## Worked example: mean nearest-neighbour distance and elastic constant C12 of crystals that contain sulfur

The following table contains calculated values of mean nearest-neighbour distance and elastic constant C12 for 13 crystals that contain sulfur. The calculations were carried out in UPET with PET-OMat-S. Unlike the other values, the mean atomic mass is not a calculated result. It is taken from the formula.

| crystal | mean nearest-neighbour distance (Å) | C12 (GPa) | mean atomic mass (u) |
|---|---|---|---|
| AlInS3 (P6_3/mmc) | 2.44 | 75.2 | 48 |
| Zn4Be4SeS7 (P3m1) | 2.20 | 48.3 | 38 |
| ZrSiS (P4/nmm) | 2.62 | 77.9 | 50 |
| NaInS2 (I-42d) | 2.57 | 25.8 | 50 |
| Cd2HgS3 (P3m1) | 2.58 | 39.9 | 87 |
| Li4SeS (R-3m) | 2.50 | 20.2 | 23 |
| CdHgTeS (P3m1) | 2.65 | 33.6 | 118 |
| MoTeS (F-43m) | 2.53 | 54.9 | 85 |
| NbInCS (R3m) | 2.39 | 42.8 | 63 |
| Be3HgTe2S2 (P3m1) | 2.29 | 42.2 | 68 |
| NbInS4 (R-3m) | 2.58 | 48.0 | 56 |
| Cu4As2S (P4/mmm) | 2.45 | 59.2 | 62 |
| ZnCdHg2S4 (P3m1) | 2.50 | 42.6 | 88 |

The highest elastic constant C12 in the table is found for ZrSiS (77.9 GPa), and the lowest elastic constant C12 for Li4SeS (20.2 GPa). The elastic constant C12 does not follow the mean atomic mass in any clear way for the crystals listed here.

Calculations of this kind do not show whether all of these crystals can be made. Some of them exist only on paper.